### Crystals of space group R3m that contain phosphorus: density, band gap and mean nearest-neighbour distance

For this report I calculated the density, band gap and mean nearest-neighbour distance of 8 crystals of space group R3m that contain phosphorus, using PBE in VASP, and the results are gathered in the table below.

| crystal | density (g/cm³) | band gap (eV) | mean nearest-neighbour distance (Å) |
|---|---|---|---|
| Al3GaAs2P2 | 3.4 | 1.36 | 2.4091 |
| BSbP2 | 4.2 | 0.00 | 2.1474 |
| Ga3InP4 | 4.2 | 0.87 | 2.4009 |
| AlIn6P7 | 4.3 | 0.67 | 2.5319 |
| AlIn4As2P3 | 4.6 | 0.25 | 2.5388 |
| Ga5AsP2N2 | 4.8 | 0.00 | 2.1517 |
| Cu2PBr | 4.9 | 0.00 | 2.2813 |
| In5Sb4P | 5.3 | 0.00 | 2.7807 |

On the whole, crystals with a larger band gap have a lower density, although the pattern is not perfect. One exception concerns AlIn4As2P3 and BSbP2. The band gap is larger for AlIn4As2P3 (0.25 eV) than for BSbP2 (0.00 eV), while the density of AlIn4As2P3, at 4.6 g/cm³, is higher than that of BSbP2, at 4.2 g/cm³. The mean band gap is 0.76 eV for the 3 crystals that contain aluminium and 0.17 eV for all the others.

Measured band gaps are usually larger than those calculated with PBE.